We calculated the change in volume per atom and density of states near the Fermi level of 11 point defects in crystals that contain antimony with PBEsol. The runs were done in the unnamed code. The table shows the results.

| crystal | crystal structure | defect | change in volume (%) | DOS within 0.4 eV of the Fermi level (states/eV per atom) |
|---|---|---|---|---|
| Ca3Au3Sb2P | P-6 | 25% S | -1.12 | 0.186 |
| Ga3In2Sb5 | R3m | 5% Ge | -1.32 | 0.108 |
| In3Sb2P | P3m1 | 12.5% Ge | -1.94 | 0.144 |
| Cu3SbSe4 | Pmn2_1 | P-doped, cell of 32 atoms | -1.16 | 0.412 |
| Ag3AuPb3Sb | Pmm2 | Bi-doped, cell of 32 atoms | 0.23 | 0.407 |
| GaBSb2 | P3m1 | Si-doped, cell of 72 atoms | 1.21 | 0.130 |
| Mg6CuSb | Amm2 | 8.33% Cd | -1.86 | 0.344 |
| Cu3SbS4 | I-42m | 12.5% N | -5.86 | 0.408 |
| Mg6GaSb | Pmm2 | Bi-doped, cell of 32 atoms | 0.93 | 0.434 |
| Co3Ag3Sb2 | P4mm | 25% Sn | -0.49 | 0.889 |
| Ti2SbP | P6_3/mmc | 12.5% Cd | 0.05 | 0.546 |

The density of states near the Fermi level ranges from 0.108 states/eV per atom for Ga3In2Sb5 with 5% Ge to 0.889 states/eV per atom for Co3Ag3Sb2 with 25% Sn. Knowing the density of states near the Fermi level does not help to predict the change in volume per atom in this set.